**Calculated static permittivity, refractive index and shear modulus for crystals that contain selenium**

Here are 11 crystals that contain selenium with their static permittivity, refractive index and shear modulus. These values come from PBE+D3(BJ) calculations run in VASP.

```
crystal            static relative permittivity  long-wavelength refractive index  shear modulus (GPa)
WMoSeS3 (P3m1)                               13                              3.55                   47
WMoSe2S2 (P3m1)                              13                              3.61                   46
MoSeS (P6_3mc)                               14                              3.70                   44
MoTeSe (P6_3mc)                              18                              4.07                   41
MoSe2 (R3m)                                  15                              3.83                   41
MgAl2Se2S2 (R-3m)                             9                              2.33                   21
Al2SeS (P-6m2)                                8                              2.52                   20
Al2SeS (P6_3mc)                               8                              2.52                   20
Al4TeSe2S (P3m1)                              9                              2.67                   18
P2Se3 (P2_1/c)                               12                              3.26                   15
SeS2 (C2)                                    10                              2.96                   12
```

Looking down the columns, crystals with a higher static permittivity usually also show a higher refractive index. MgAl2Se2S2 and Al2SeS (P-6m2) go against the trend. The static permittivity is higher for MgAl2Se2S2 (9 versus 8), but the refractive index of MgAl2Se2S2 (2.33) is lower than that of Al2SeS (P-6m2) (2.52). Averaged over the 5 crystals that contain molybdenum, the static permittivity comes to 15, compared with 9 for the remaining ones.